# Screening of aluminium vacancies in crystals that contain oxygen by defect formation energy, maximum shift of a host atom and outward shift of the neighbours

Using MACE with MACE-MPA-0, we computed the defect formation energy, maximum shift of a host atom and outward shift of the neighbours for a set of 11 aluminium vacancies in crystals that contain oxygen, listed in the table that follows.

| crystal | crystal structure | defect | defect formation energy (eV) | max. shift of a host atom (Å) | mean outward shift of neighbours (Å) |
|---|---|---|---|---|---|
| SrCaAl2O6 | P4/mmm | Al vacancy, cell of 29 atoms | 11.9 | 0.906 | 0.312 |
| Al2GaInO6 | Cm | Al vacancy (4-fold site), cell of 29 atoms | 12.0 | 0.538 | 0.301 |
| AlGaO3 | Cm | Al vacancy (6-fold site), cell of 29 atoms | 12.6 | 0.414 | 0.229 |
| ScAl3O6 | Cm | Al vacancy (site 2 of 3), cell of 29 atoms | 10.9 | 0.394 | 0.179 |
| ScAl2GaO6 | R3 | Al vacancy (site 1 of 2), cell of 39 atoms | 10.8 | 0.302 | 0.181 |
| AlInCdO4 | R3m | Al vacancy, cell of 27 atoms | 11.0 | 0.291 | 0.221 |
| Mg2Al3GaO8 | C2/m | Al vacancy (4-fold site), cell of 27 atoms | 12.0 | 0.276 | 0.210 |
| Al4GeO8 | C2/m | Al vacancy (4-fold site), cell of 25 atoms | 11.8 | 0.268 | 0.174 |
| AlInO3 | R3c | Al vacancy, cell of 39 atoms | 10.3 | 0.243 | 0.169 |
| ZnAl2O4 | spinel | Al vacancy, cell of 27 atoms | 11.5 | 0.213 | 0.194 |
| AlGaCu2O4 | C2/m | Al vacancy, +2.4% biaxial strain in the (10-10) plane, cell of 31 atoms | 8.8 | 0.176 | 0.167 |

- The outward shift of the neighbours spans from 0.167 Å for the Al vacancy in AlGaCu2O4 up to 0.312 Å for the Al vacancy in SrCaAl2O6.
- There is a general tendency for a larger maximum shift of a host atom to come with a larger outward shift of the neighbours, with some exceptions.
- An exception to this trend shows up with the Al vacancy in Mg2Al3GaO8 and the Al vacancy in ScAl3O6. Although the Al vacancy in Mg2Al3GaO8 has the larger outward shift of the neighbours of the two (0.210 Å against 0.179 Å), its maximum shift of a host atom is smaller, at 0.276 Å against 0.394 Å.

The energies below are for neutral defects, taking the pure elements as the source and sink of atoms.